### Table of band gaps for crystals of space group Fm-3m

The table below lists the band gaps of 14 crystals of space group Fm-3m, calculated with HSEsol in the unnamed plane-wave code. The geometries used here come from an earlier relaxation with r2SCAN. The mean atomic mass column is derived from the formula of each crystal, not calculated.

| crystal | mean atomic mass (u) | band gap (eV) |
|---|---|---|
| KZr2BiO6 | 52.7 | 1.90 |
| Tl2SnCl6 | 82.2 | 3.58 |
| Sc6In2O | 57.3 | 0.00 |
| Ca2GaOsO6 | 43.6 | 1.79 |
| Ba2GaOsO6 | 63.1 | 1.89 |
| KHf2BiO6 | 70.1 | 2.01 |
| K2SiF6 | 24.5 | 9.85 |
| KSn2BiO6 | 58.1 | 2.43 |
| Cs2SnCl6 | 66.4 | 3.96 |
| Sc6Al2O | 37.7 | 0.00 |
| Ca2ZrHfO6 | 44.6 | 5.01 |
| Sr2GaOsO6 | 53.1 | 1.84 |
| ZrHfPb2O6 | 78.0 | 3.39 |
| KNb2BiO6 | 53.0 | 0.00 |

The series Ca2GaOsO6 1.79 eV, Sr2GaOsO6 1.84 eV, Ba2GaOsO6 1.89 eV varies only one element down a group of the periodic table. The band gap rises at every step. Knowing the band gap of a crystal in this table says little about its mean atomic mass. For the 11 entries that contain oxygen, the band gap averages 1.84 eV. For all other entries it averages 5.80 eV.